Values of mean nearest-neighbour distance and Debye temperature for a set of crystals that contain antimony

Here are 11 crystals that contain antimony with their mean nearest-neighbour distance and Debye temperature, calculated with PET-OMAD-S using UPET. These results don't settle which of the crystals can be made. A few of them exist only on paper.

| crystal | structure | mean nearest-neighbour distance (Å) | elastic Debye temperature (K) |
|---|---|---|---|
| GaIn3SbN3 | Pm | 2.16 | 259.41 |
| BSb | zinc blende | 2.26 | 427.11 |
| Ga7Sb3As3P | P1 | 2.46 | 289.35 |
| AlGa2InSb2As2 | Cm | 2.53 | 257.22 |
| Al2Ga2In4Sb3As5 | Cm | 2.55 | 244.42 |
| ScSbS2 | C2/c | 2.55 | 221.17 |
| IrSbSe | P2_13 | 2.56 | 322.96 |
| In6Sb3AsP2 | P31m | 2.64 | 210.94 |
| SrOs4Sb12 | Im-3 | 2.68 | 245.97 |
| Cd4AgAu3Sb4 | P-43m | 2.84 | 133.23 |
| In2AuSb2 | P-1 | 2.87 | 127.25 |

BSb has the highest Debye temperature in the table, at 427.11 K, and In2AuSb2 the lowest, at 127.25 K. On the whole, the Debye temperature falls as the mean nearest-neighbour distance rises in this table. IrSbSe doesn't follow this. Its mean nearest-neighbour distance is larger than that of AlGa2InSb2As2 (2.56 Å against 2.53 Å), yet its Debye temperature, 322.96 K, is higher than the 257.22 K of AlGa2InSb2As2.